**Band gaps of crystals that contain scandium**

We calculated the band gaps for 9 crystals that contain scandium, using mBJ in VASP, and collected the results in the table that follows. All crystal structures had been relaxed with r2SCAN before these calculations were run. Unlike the other columns, the mean atomic mass follows from the formula alone.

```
crystal             band gap (eV)  mean atomic mass (u)
ScTi2CuO6 (I-42m)           0.367                  30.0
ScTi2AuO6 (I-42m)           1.063                  43.4
Sc3AlN4 (P2/m)              1.224                  27.2
Sc3AlN4 (P2_1/m)            1.252                  27.2
Ca2ScNbO6 (P4/mmm)          2.195                  31.4
MgSc2S4 (spinel)            2.507                  34.6
Sc2Cd3SnO8 (Cm)             2.614                  48.1
ScTaO4 (I4_1/a)             4.946                  48.3
LuScO3 (R32)                5.333                  53.6
```

If you run down the column, LuScO3 has the largest band gap at 5.333 eV, and ScTi2CuO6 has the smallest at 0.367 eV. There is a tendency here: where the band gap is larger, the mean atomic mass is usually higher too. An exception is Sc3AlN4 (P2_1/m): its band gap is larger than that of ScTi2AuO6 (1.252 eV against 1.063 eV), yet its mean atomic mass is lower (27.2 u against 43.4 u).